Calculated Fermi velocity and density of states near the Fermi level for crystals of two elements

Calculations with PBEsol in FLEUR MaX-R8.1 give the Fermi velocity and density of states near the Fermi level of the 17 crystals of two elements shown in the table. The crystal structures were relaxed beforehand with r2SCAN. The mean atomic mass column is derived from the formula of each crystal, not calculated.

```
crystal     structure  mean Fermi velocity (×10⁵ m/s)  mean atomic mass (u)  DOS within 0.2 eV of the Fermi level (states/eV per atom)
AuPt             R-3m                            6.25                 196.0                                                        0.6
TaPt           P4/nmm                            5.16                 188.0                                                        0.5
YBi         rock salt                            7.05                 148.9                                                        0.2
LaIn3      Cu3Au type                            5.90                 120.8                                                        0.5
YCd3            Fm-3m                            8.21                 106.5                                                        0.3
RhRu          WC type                            4.57                 102.0                                                        1.1
RhRu             C2/m                            4.13                 102.0                                                        1.1
GaRu3      Cu3Au type                            2.73                  93.2                                                        1.5
PdSe        NiAs type                            4.46                  92.7                                                        0.5
V3W             Fm-3m                            4.33                  84.2                                                        1.4
HfCl2        fluorite                            1.97                  83.1                                                        1.3
HfSi2          P6/mmm                            7.54                  78.2                                                        0.5
Ru2N             R-3m                            4.34                  72.0                                                        1.1
Ti3Sn      Cu3Au type                            1.99                  65.6                                                        1.5
Ca3In           Fm-3m                            4.12                  58.8                                                        0.7
YAl3       Cu3Au type                            7.73                  42.5                                                        0.3
Al2Cu    antifluorite                           11.40                  39.2                                                        0.3
```

Crystals with a higher density of states near the Fermi level tend to have a lower Fermi velocity. An exception: AuPt has a higher density of states near the Fermi level than PdSe (0.6 states/eV per atom and 0.5 states/eV per atom), but the Fermi velocity of AuPt, 6.25 ×10⁵ m/s, is higher than that of PdSe, 4.46 ×10⁵ m/s. Another counterexample follows from the values for YCd3 and YBi. The density of states near the Fermi level is 0.3 states/eV per atom for YCd3 and 0.2 states/eV per atom for YBi, and the Fermi velocity is 8.21 ×10⁵ m/s for YCd3 and 7.05 ×10⁵ m/s for YBi, so YCd3 has the higher density of states near the Fermi level but its Fermi velocity is higher. Averaged over the 3 crystals that contain yttrium, the Fermi velocity is 7.66 ×10⁵ m/s, compared with 4.92 ×10⁵ m/s for the remaining crystals.